# Calculated mean nearest-neighbour distance, density and effective hole mass for crystals that contain oxygen

Listed here are 11 crystals that contain oxygen together with their mean nearest-neighbour distance, density and effective hole mass, which were obtained from PBEsol calculations in Quantum ESPRESSO 7.5. No calculation is involved in the mean atomic mass, which follows from the composition given by the formula.

| crystal | mean nearest-neighbour distance (Å) | mean atomic mass (u) | density (g/cm³) | hole mass (mₑ) |
|---|---|---|---|---|
| Nb2Pb2O7 (Fd-3m) | 2.08 | 64.7 | 7.753 | 1.724 |
| Ta2O5 (Cmmm) | 1.94 | 63.1 | 7.595 | 2.188 |
| Ta2O5 (Pmmn) | 1.94 | 63.1 | 7.595 | 2.175 |
| SnO2 (P4_2/nmc) | 2.03 | 50.2 | 7.315 | 1.048 |
| Li2TaSbO6 (R-3) | 1.96 | 41.3 | 6.535 | 2.126 |
| BaO2 (I4/mmm) | 1.87 | 56.4 | 5.754 | 2.834 |
| La4S3O3 (P2/m) | 2.55 | 70.0 | 5.486 | 0.609 |
| SrLi2Nb2O7 (I4/mmm) | 2.03 | 33.3 | 4.726 | 1.607 |
| ScPO4 (Cmmm) | 1.76 | 23.3 | 4.063 | 1.913 |
| Na6S5O (P31m) | 2.27 | 26.2 | 2.087 | 2.102 |
| Na2O (Pn-3m) | 2.17 | 20.7 | 1.636 | 0.809 |

With 2.834 mₑ, BaO2 shows the largest effective hole mass in the table, while the smallest effective hole mass, 0.609 mₑ, belongs to La4S3O3. In most cases, a larger effective hole mass goes together with a smaller mean nearest-neighbour distance. This does not hold for Na6S5O compared with SnO2. With a larger effective hole mass, 2.102 mₑ versus 1.048 mₑ, Na6S5O nonetheless has a larger mean nearest-neighbour distance, 2.27 Å versus 2.03 Å. Ta2O5 (Cmmm) and ScPO4 provide a further exception: with 2.188 mₑ, the effective hole mass of Ta2O5 (Cmmm) is larger than the 1.913 mₑ of ScPO4, while the mean nearest-neighbour distance of Ta2O5 (Cmmm), at 1.94 Å, is larger than that of ScPO4 (1.76 Å). A mean effective hole mass of 2.163 mₑ is found for the 3 entries that contain tantalum, while the remaining entries give 1.581 mₑ.